Let me start with what is in the table: 6 crystals that contain selenium and their effective electron mass and band gap, each value from a VASP calculation with rev-vdW-DF2.

| crystal | structure | electron mass (mₑ) | band gap (eV) |
|---|---|---|---|
| BiSb5Te3Se4S2 | P1 | 0.133 | 0.40 |
| HgSe | P3_221 | 1.212 | 0.59 |
| WMoTe3Se | Imm2 | 0.616 | 0.61 |
| WMo3Te6Se2 | Pmm2 | 0.612 | 0.66 |
| Ge4Se3S | Cc | 0.247 | 0.71 |
| SeBr | Aea2 | 0.684 | 0.78 |

- Here the effective electron mass doesn't say much about the band gap, and the two don't line up in any clear way.
- Nothing in the table has a band gap above that of SeBr, 0.78 eV, or below that of BiSb5Te3Se4S2, 0.40 eV.
- If we take just the 3 crystals that contain tellurium, their band gap averages 0.56 eV, against 0.69 eV for the other crystals.